Computed gap between filled and empty levels and maximum atomic spin moment for a set of point defects in crystals that contain oxygen

Calculations with r2SCAN in VASP gave the gap between filled and empty levels and maximum atomic spin moment of 11 point defects in crystals that contain oxygen, which the table reports. Before these calculations, all structures had been relaxed with PBE.

```
crystal,crystal structure,defect,gap between filled and empty levels (eV),max. spin moment of an atom (μB)
MgSiO3,C2/m,"Cu-doped, cell of 30 atoms",1.471,0.7
NaLiCl2O8,Amm2,"S-doped, cell of 24 atoms",0.084,0.2
Ta2O5,Pmmn,10% N,0.530,0.5
Si5P6O25,R-3,"Si vacancy (site 3 of 3), cell of 35 atoms",0.000,0.7
MgZnO2,P3m1,"Zn vacancy (site 2 of 2), cell of 31 atoms",0.100,0.4
TiMnO3,R3c,"Ti vacancy, cell of 39 atoms",0.127,4.4
LuBi2ClO4,P4/mmm,"Bi interstitial, cell of 33 atoms",0.022,0.5
Mg2B2O5,P-1,12.5% Ga,0.443,0.5
BaSrTi2O6,R3m,"Ti vacancy (site 2 of 2), cell of 29 atoms",0.367,0.9
AlGaIn2O6,R3,"Ga vacancy, cell of 39 atoms",0.000,0.5
LiFePHO5,P-1,"O vacancy (site 5 of 5), cell of 35 atoms",0.027,4.2
```

For the 3 crystals that contain magnesium, the mean gap between filled and empty levels is 0.671 eV. The remaining entries average 0.145 eV. The table shows no clear relation between the maximum atomic spin moment and the gap between filled and empty levels.